# Computed ionisation energy, electron affinity and band gap of selected films with (11-20) faces that contain antimony

Listed below are 6 films with (11-20) faces that contain antimony together with their ionisation energy, electron affinity and band gap. All values were obtained from HSE06@PBE calculations performed in GPAW. The geometries used here were obtained from an earlier relaxation with r2SCAN.

| crystal | crystal structure | film | ionisation energy (eV) | electron affinity (eV) | band gap (eV) |
|---|---|---|---|---|---|
| NaSbO3(11-20) | R-3 | 8.0 Å | 8.25 | 4.536 | 3.7 |
| AlGa2Sb3(11-20) | P3m1 | 8.8 Å | 4.95 | 3.728 | 1.2 |
| InAlSb2(11-20) | P3m1 | 8.9 Å | 5.17 | 3.622 | 1.6 |
| AlSb(11-20) | wurtzite | 13.0 Å | 5.20 | 3.602 | 1.6 |
| PbSbAsO6(11-20) | P312 | 5.2 Å | 7.85 | 3.158 | 4.7 |
| CsSbF6(11-20) | R-3 | 3.8 Å | 11.15 | 3.061 | 8.1 |

In general, a larger band gap is accompanied by a higher ionisation energy, with some exceptions. One case that departs from this is PbSbAsO6(11-20), whose band gap of 4.7 eV exceeds the 3.7 eV of NaSbO3(11-20), while its ionisation energy of 7.85 eV is lower than the 8.25 eV of NaSbO3(11-20).